# Calculated mean nearest-neighbour distance and elastic constant C33 of crystals that contain iridium

This memo collects calculated mean nearest-neighbour distance and elastic constant C33 for 14 crystals that contain iridium. The calculations were run with SevenNet-l3i5 in SevenNet.

```
crystal        structure  mean nearest-neighbour distance (Å)  C33 (GPa)
Ir2Si3             P-3m1                                 2.44      183.1
Ni6IrRuSi6Ge2         R3                                 2.35      193.9
CoIrSi2Ge2          R-3m                                 2.37      227.9
BaSrIr2O6         P4/mmm                                 2.17      236.4
KLaIrO4             I4mm                                 2.14      246.4
Pd3IrSi4            P4mm                                 2.47      249.9
CsLaIrO4            I4mm                                 2.19      260.9
Al3NiIrRu           P4mm                                 2.56      263.9
Pd2IrRuGe2         P-6m2                                 2.57      316.0
ZnGa2Ir2          I4/mmm                                 2.63      317.9
FeCo12Ir             R-3                                 2.47      331.8
Co12PdIr3          P-6m2                                 2.50      380.2
CoIrRu              P3m1                                 2.63      419.0
PdIrRe6            P-6m2                                 2.70      584.1
```

The elastic constant C33 ranges from 183.1 GPa for Ir2Si3 to 584.1 GPa for PdIrRe6. In most cases, a larger mean nearest-neighbour distance goes together with a higher elastic constant C33. Comparing Ir2Si3 with KLaIrO4 shows an exception. The mean nearest-neighbour distance of Ir2Si3 is larger (2.44 Å against 2.14 Å), while its elastic constant C33 is lower (183.1 GPa against 246.4 GPa). The mean elastic constant C33 is 213.7 GPa for the 4 crystals that contain silicon, and 335.7 GPa for all the others.